Computed surface energy and work function for films with (010) faces

The following table gives calculated values for 20 films with (010) faces. The surface energy and work function were computed with PBEsol, and all runs were performed with VASP 6.6.1.

| crystal | crystal structure | film | surface energy (J/m²) | work function (eV) |
|---|---|---|---|---|
| Hf3C2N(010) | Immm | 9.1 Å | 1.86 | 3.3 |
| Zr3CN2(010) | Immm | 9.2 Å | 1.62 | 2.6 |
| AgW3(010) | Immm | 4.4 Å | 2.44 | 4.5 |
| NiIrGe2(010) | P2_1/m | 5.4 Å | 1.78 | 4.8 |
| NiPdGe2(010) | Pmn2_1 | 5.6 Å | 1.56 | 4.6 |
| Hf2Ti2NbC5(010) | Imm2 | 6.7 Å | 1.82 | 3.9 |
| Ga(010) | Cmce | 19.1 Å | 1.07 | 4.7 |
| Ti2SiC(010) | Pmc2_1 | 9.4 Å | 2.36 | 4.3 |
| Al7Co(010) | C2/m | 4.3 Å | 1.35 | 4.3 |
| Ti2Ni2SiGe(010) | P2_1/m | 7.3 Å | 2.64 | 4.5 |
| ZrHfSi2(010) | P2_1/m | 3.8 Å | 2.15 | 4.0 |
| Cu2GeSe3(010) | Cc | 5.9 Å | 0.37 | 5.3 |
| FeNiB(010) | Ima2 | 5.0 Å | 3.23 | 4.1 |
| ZrTiMo2C4(010) | C2/m | 4.6 Å | 3.17 | 4.1 |
| GaInSb2(010) | Cm | 11.3 Å | 0.39 | 4.4 |
| TaNbAsP(010) | Pc | 14.3 Å | 2.26 | 4.2 |
| CoNiSiGe(010) | Pmn2_1 | 15.8 Å | 2.42 | 4.8 |
| AlIn2SbP2(010) | Imm2 | 6.3 Å | 0.69 | 4.6 |
| Al3Cu2(010) | C2/m | 17.5 Å | 1.25 | 4.1 |
| FeCo(010) | Imma | 4.0 Å | 2.60 | 4.8 |

The highest surface energy in the table belongs to FeNiB(010) (3.23 J/m²), the lowest to Cu2GeSe3(010) (0.37 J/m²). The values of surface energy and work function do not appear to be related in any systematic way here. The 3 crystals that contain aluminium have a mean surface energy of 1.10 J/m², compared with 1.98 J/m² for the others.